Surface energy, work function and mean nearest-neighbour distance of films that contain titanium

Below are 15 films that contain titanium. For each one, the table shows the surface energy, work function and mean nearest-neighbour distance that come out of our r2SCAN calculations in VASP 6.6.1.

\begin{tabular}{lrrrrr}
\hline
crystal & crystal structure & film & surface energy (J/m²) & work function (eV) & mean nearest-neighbour distance (Å) \\
\hline
TiAl(101) & P4/mmm & 11.5 Å & 1.9 & 4.349 & 2.7793 \\
Ti2Cu(100) & I4/mmm & 7.2 Å & 2.3 & 3.490 & 2.6597 \\
ZrTiSi2Ge2(100) & C2 & 8.7 Å & 1.5 & 4.041 & 2.5667 \\
HfTiSi3Ge(100) & C2 & 8.6 Å & 1.6 & 4.130 & 2.5239 \\
TiNi3(111) & Cu3Au type & 6.2 Å & 2.4 & 4.869 & 2.4866 \\
TiNbSi4(001) & C2/m & 21.5 Å & 1.6 & 4.429 & 2.4838 \\
TiWSi2(100) & Pmn2\_1 & 7.9 Å & 2.0 & 4.341 & 2.4311 \\
TiMoP2(010) & Imm2 & 9.8 Å & 2.6 & 4.699 & 2.4223 \\
TiNiSiGe(100) & Pmn2\_1 & 3.8 Å & 1.3 & 4.603 & 2.4031 \\
TiNbC2(110) & P4/mmm & 6.6 Å & 1.6 & 3.647 & 2.1483 \\
ZrHf3Ti2N6(100) & C2/m & 4.7 Å & 3.1 & 3.302 & 2.1395 \\
TiC(001) & rock salt & 8.6 Å & 1.8 & 4.452 & 2.1235 \\
TiTaAl2C4(010) & C2/m & 4.6 Å & 3.1 & 4.552 & 2.1080 \\
Ti2VN3(001) & I4/mmm & 18.8 Å & 1.2 & 3.027 & 2.0455 \\
Ti3MoN2(100) & Imm2 & 4.1 Å & 1.9 & 3.451 & 2.0380 \\
\hline
\end{tabular}

Of all these crystals, Ti3MoN2(100) shows the smallest mean nearest-neighbour distance at 2.0380 Å, while TiAl(101) reaches 2.7793 Å, the largest mean nearest-neighbour distance here. Work function goes up and down with no clear relation to mean nearest-neighbour distance in these crystals. Compare ZrHf3Ti2N6(100) and TiC(001). Their mean nearest-neighbour distance is nearly equal (2.1395 Å and 2.1235 Å), while their work function is clearly apart (3.302 eV and 4.452 eV).